**Computed values of lattice parameter a and density for crystals of space group R3m that contain tin**

Calculations with SCAN in VASP 6.6.1 were carried out for 9 crystals of space group R3m that contain tin. The table gives the resulting lattice parameter a and density. The column for mean atomic mass requires no calculation of the kind described above. It is determined by the formula.

<table>
<tr><th>crystal</th><th>a (Å)</th><th>density (g/cm³)</th><th>mean atomic mass (u)</th></tr>
<tr><td>SnPbSeS</td><td>4.21</td><td>6.64</td><td>109.2</td></tr>
<tr><td>ZrHfNi2Sn2</td><td>4.28</td><td>9.31</td><td>104.1</td></tr>
<tr><td>Ge4Sn</td><td>4.15</td><td>5.37</td><td>81.8</td></tr>
<tr><td>SiGe5Sn2</td><td>4.15</td><td>5.13</td><td>78.6</td></tr>
<tr><td>Ge9Sn</td><td>4.09</td><td>5.32</td><td>77.2</td></tr>
<tr><td>GeSnSeS</td><td>3.98</td><td>5.15</td><td>75.6</td></tr>
<tr><td>SiGe2Sn</td><td>4.12</td><td>4.87</td><td>73.0</td></tr>
<tr><td>Si3Sn</td><td>4.03</td><td>3.61</td><td>50.7</td></tr>
<tr><td>MgSnN2</td><td>3.40</td><td>5.06</td><td>42.8</td></tr>
</table>

On the whole, the lattice parameter a is larger where the mean atomic mass is higher, though the tendency is not strict. SnPbSeS and ZrHfNi2Sn2 run against this tendency. SnPbSeS has the higher mean atomic mass of the two (109.2 u against 104.1 u), yet its lattice parameter a is smaller (4.21 Å against 4.28 Å). Of the crystals in the table, ZrHfNi2Sn2 has the largest lattice parameter a (4.28 Å) and MgSnN2 the smallest (3.40 Å).